The table lists 11 crystals of space group Pm that contain selenium. For each, the band gap, lattice parameter b and formation energy come from PBE calculations run in the unnamed plane-wave code.

```
crystal	band gap (eV)	b (Å)	formation energy (eV/atom)
BaMgSeO	1.945	3.9084	-2.005
BaHgSeO	0.000	3.9280	-1.282
Zn8TeSe3S4	0.671	3.9945	-0.705
Zn7CdTeSe3S4	0.590	4.0366	-0.681
Cd2SeS	0.708	4.2871	-0.640
Zn6Be4Te6SeS3	0.534	4.0569	-0.514
Zn3Be2Te3SeS	0.641	4.0755	-0.503
TaVSe5	0.000	4.7061	-0.319
CdHg5Se6	0.000	4.4238	-0.282
Ge3SnTe2Se2	0.331	4.1763	-0.196
Sb4Te4SeS	0.328	4.2310	-0.146
```

TaVSe5 has the largest lattice parameter b in the table (4.7061 Å). The smallest lattice parameter b belongs to BaMgSeO (3.9084 Å). On the whole, the lattice parameter b is larger where the formation energy is higher. Sb4Te4SeS and TaVSe5 go against this. The formation energy of Sb4Te4SeS is higher (-0.146 eV/atom against -0.319 eV/atom), but its lattice parameter b is smaller (4.2310 Å against 4.7061 Å).

The calculations do not establish that all of these crystals can be made. A few of them exist only on paper.